Calculated volumes per atom of crystals of space group I4/m

The following values of volumes per atom were calculated for 10 crystals of space group I4/m with HSE06, using VASP. The column of mean atomic mass follows from composition alone.

```
crystal      mean atomic mass (u)  volume per atom (Å³)
Mg5TeS4                        38                  19.2
Sr2HfTiO6                      50                  12.7
Sr2ZrHfO6                      54                  13.7
Mg5TeSe4                       57                  21.5
In2SeS4                        62                  25.2
Ca5TeSe4                       64                  27.5
In6TeSe2S12                    65                  25.9
In6Te2SeS12                    67                  26.5
In2TeS4                        69                  27.4
Ba5TeSe4                      113                  37.9
```

As a rule, though with exceptions, the crystals with a higher mean atomic mass also have a larger volume per atom. In6Te2SeS12 and Ca5TeSe4 run against this tendency: In6Te2SeS12 has the higher mean atomic mass (67 u against 64 u), yet its volume per atom is smaller (26.5 Å³ against 27.5 Å³). The volume per atom ranges from 12.7 Å³ for Sr2HfTiO6 to 37.9 Å³ for Ba5TeSe4. The 7 crystals that contain tellurium have a mean volume per atom of 26.6 Å³, the others one of 17.2 Å³.